Calculated minimum direct gaps for crystals that contain nitrogen

Below are minimum direct gaps of 12 crystals that contain nitrogen. None of the values is measured. They were computed in GPAW with local orbitals with PBEsol. Mean atomic mass comes from the chemical formula, not from the calculations.

```
crystal     structure  minimum direct gap (eV)  mean atomic mass (u)
Ge2PNO             Cc                    2.231                    41
BN           wurtzite                    8.271                    12
NbNO           P2_1/c                    1.603                    41
Hf3Si2GeN8         Pm                    1.966                    55
Ti2SeN2        Cmc2_1                    0.850                    41
Si3N4            P31c                    4.634                    20
Si2N2O         Cmc2_1                    5.116                    20
Al3InN4            Cm                    2.230                    31
YSc3In4N8        P3m1                    1.085                    50
ScInN2         P4/mmm                    0.874                    47
Si2CN4         P2_1/m                    2.348                    18
Ge2SiN4        P2_1/m                    2.761                    33
```

The mean atomic mass and the minimum direct gap tend to move in opposite directions. Crystals with a higher mean atomic mass mostly have a smaller minimum direct gap. Hf3Si2GeN8 and Ti2SeN2 form an exception. Hf3Si2GeN8 has a higher mean atomic mass (55 u against 41 u). Its minimum direct gap is larger all the same (1.966 eV against 0.850 eV). The largest minimum direct gap belongs to BN, at 8.271 eV. The smallest belongs to Ti2SeN2, at 0.850 eV.